# Computed change in volume per atom and distance to the site's neighbours for a set of point defects in crystals that contain indium

Calculated values of the change in volume per atom and distance to the site's neighbours are presented for 8 point defects in crystals that contain indium. The calculations were carried out with SIESTA 5.4.2 at the AM05 level.

| crystal | crystal structure | defect | change in volume (%) | mean distance to neighbours (Å) |
|---|---|---|---|---|
| CuInS2 | I-42d | 10% Pt | 0.6 | 2.3561 |
| InN | zinc blende | 12.5% S | 7.6 | 2.4910 |
| ScAl2InAs4 | P3m1 | 25% Hg | 1.9 | 2.6086 |
| InHg | R-3m | 4% Si, +2.4% biaxial strain in the (0001) plane | -0.3 | 2.7766 |
| GaInSb2 | Cm | 8.33% Te | 1.5 | 2.8549 |
| CaIn2 | P6_3/mmc | 6.25% Ga, −2.4% biaxial strain in the (0001) plane | -0.7 | 2.9305 |
| AlIn2Sb3 | I-4m2 | Te-doped, cell of 30 atoms | 1.7 | 2.9349 |
| In5Sb4As | R3m | 8.33% Te | 1.3 | 2.9500 |

For the crystals listed, knowledge of the change in volume per atom gives little indication of the distance to the site's neighbours. The change in volume per atom is largest for InN with 12.5% S, at 7.6 %, and smallest for CaIn2 with 6.25% Ga, at -0.7 %.